### Calculated net spin moment per atom outside the frozen 4f shells, volume per atom and formation energy of crystals of four elements

The table below lists the net spin moment per atom outside the frozen 4f shells, volume per atom and formation energy of 7 crystals of four elements. All values were calculated with PBE using VASP.

```
crystal,"net moment per atom, without frozen 4f (μB)",volume per atom (Å³),formation energy (eV/atom)
SmDyMn8C2 (P6/mmm),0.00,13.16,-0.023
Ho2VMn5B2 (P4/mbm),0.85,13.25,-0.125
Er2Fe8Co13B6 (Fm-3m),1.08,10.61,-0.176
Tb2Y4GaNi2 (Immm),0.00,24.79,-0.364
NdAl2GaNi2 (Cmcm),0.00,16.72,-0.594
Tm6MnGe2S14 (P3),0.22,20.74,-1.772
Tm4FeSeS6 (Cm),0.00,21.31,-1.957
```

Among the crystals listed, SmDyMn8C2 has the highest formation energy, at -0.023 eV/atom, whereas the lowest formation energy, -1.957 eV/atom, belongs to Tm4FeSeS6. In general, a larger volume per atom is accompanied by a lower formation energy, although the relation is not strict. An exception is provided by Tb2Y4GaNi2 and Tm6MnGe2S14. The volume per atom is larger for Tb2Y4GaNi2, at 24.79 Å³ compared with 20.74 Å³, yet the formation energy of Tb2Y4GaNi2 is higher, at -0.364 eV/atom compared with -1.772 eV/atom.